The table below lists the volume per atom and minimum direct gap of 14 crystals that contain silicon, which we calculate with vdW-DF in SIESTA. The mean atomic mass in the table is not a result of the calculations but follows from the formula.

<table>
<tr><th>crystal</th><th>structure</th><th>mean atomic mass (u)</th><th>volume per atom (Å³)</th><th>minimum direct gap (eV)</th></tr>
<tr><td>SiGe</td><td>wurtzite</td><td>50.4</td><td>23.2</td><td>0.43</td></tr>
<tr><td>SnSiO4</td><td>C2</td><td>35.1</td><td>17.2</td><td>2.38</td></tr>
<tr><td>SiGeO4</td><td>C2</td><td>27.5</td><td>15.4</td><td>3.98</td></tr>
<tr><td>SiO2</td><td>P3_221</td><td>20.0</td><td>12.6</td><td>6.02</td></tr>
<tr><td>MgSi2GeN4</td><td>I-4</td><td>26.1</td><td>12.1</td><td>1.37</td></tr>
<tr><td>ZnSiN2</td><td>R3m</td><td>30.4</td><td>11.2</td><td>0.66</td></tr>
<tr><td>Si3N4</td><td>P6_3/m</td><td>20.0</td><td>10.9</td><td>4.46</td></tr>
<tr><td>SiC</td><td>P6_3mc</td><td>20.0</td><td>10.8</td><td>3.58</td></tr>
<tr><td>HfSiO4</td><td>Cmmm</td><td>45.1</td><td>10.6</td><td>1.89</td></tr>
<tr><td>Si3N4</td><td>I-43d</td><td>20.0</td><td>10.0</td><td>4.29</td></tr>
<tr><td>SiO2</td><td>I4_1/amd</td><td>20.0</td><td>9.1</td><td>6.07</td></tr>
<tr><td>Si3N4</td><td>Fd-3m</td><td>20.0</td><td>8.7</td><td>3.43</td></tr>
<tr><td>SiC3</td><td>Imm2</td><td>16.0</td><td>8.5</td><td>1.60</td></tr>
<tr><td>SiO2</td><td>Pbcn</td><td>20.0</td><td>8.1</td><td>4.97</td></tr>
</table>

The volume per atom ranges from 8.1 Å³ for SiO2 (Pbcn) to 23.2 Å³ for SiGe. In most cases, a crystal with a higher mean atomic mass also has a larger volume per atom. HfSiO4 and SiO2 (P3_221) go against this tendency: HfSiO4 has the higher mean atomic mass (45.1 u against 20.0 u), yet its volume per atom is smaller (10.6 Å³ against 12.6 Å³). The mean volume per atom is 16.9 Å³ among the 3 crystals that contain germanium and 10.7 Å³ among the others.